## Computed work function and density of states near the Fermi level of films with (10-11) faces

The values in this table are work function and density of states near the Fermi level for 11 films with (10-11) faces, calculated in the unnamed plane-wave code at the r2SCAN level. Before these calculations, the structures had been relaxed with a different method, PBE.

\begin{tabular}{lrrrr}
\hline
crystal & crystal structure & film & work function (eV) & DOS within 0.2 eV of the Fermi level (states/eV per atom) \\
\hline
Sn4As3(10-11) & R-3m & 7.2 Å & 4.46 & 0.3 \\
CuAu4(10-11) & R-3m & 5.0 Å & 5.15 & 0.3 \\
Ga3Ge2(10-11) & R-3m & 10.5 Å & 4.19 & 0.4 \\
FeCu4(10-11) & R-3m & 8.8 Å & 4.47 & 0.5 \\
Pt3Te4(10-11) & R-3m & 10.4 Å & 4.98 & 0.5 \\
ZrCo6Ge6(10-11) & P6/mmm & 11.5 Å & 4.88 & 0.6 \\
TiCo6Ge6(10-11) & P6/mmm & 7.6 Å & 4.94 & 0.7 \\
Ni4Pd(10-11) & R-3m & 8.9 Å & 4.62 & 0.9 \\
Co6MoSi6(10-11) & P6/mmm & 3.7 Å & 4.83 & 1.0 \\
NiPd(10-11) & R-3m & 4.6 Å & 4.86 & 1.0 \\
Zr(10-11) & hcp & 19.7 Å & 3.80 & 1.1 \\
\hline
\end{tabular}

CuAu4(10-11) has the largest work function, at 5.15 eV, while Zr(10-11) has the smallest, at 3.80 eV. Comparing the density of states near the Fermi level with the work function across the table, no obvious trend shows up.